## The shear modulus, transverse speed of sound, elastic constant C13 and mean nearest-neighbour distance of crystals that contain aluminium

Using VASP 6.6.1 at the r2SCAN+rVV10 level, we obtain the shear modulus, transverse speed of sound, elastic constant C13 and mean nearest-neighbour distance for 9 crystals that contain aluminium. The table below summarizes them.

```
crystal,structure,shear modulus (GPa),transverse speed of sound (km/s),C13 (GPa),mean nearest-neighbour distance (Å)
AlGa2SbP2,P3m1,45.31,3.3,36.4,2.401
InAlSb2,P-4m2,26.62,2.3,39.7,2.717
Al3SbAs2,I-4m2,39.31,3.2,52.5,2.504
Al3AsP2,P3m1,49.34,4.2,44.3,2.378
AlGa2SbAs2,P3m1,39.21,2.8,32.7,2.481
Al2Ru,I4/mmm,139.47,4.7,120.5,2.582
Al3As2P,I-4m2,46.77,3.8,61.5,2.415
AlTlSe2,I4/mcm,18.26,1.7,18.6,2.604
Al3P2N,P3m1,55.22,4.6,60.2,2.126
```

The table shows a general tendency for the transverse speed of sound to rise as the elastic constant C13 rises. InAlSb2 and AlGa2SbP2 depart from the trend. With an elastic constant C13 of 39.7 GPa, InAlSb2 exceeds AlGa2SbP2 (36.4 GPa), yet the transverse speed of sound of InAlSb2, 2.3 km/s, is lower than that of AlGa2SbP2, 3.3 km/s. Among these crystals, Al2Ru has the highest elastic constant C13, 120.5 GPa, and AlTlSe2 the lowest, 18.6 GPa.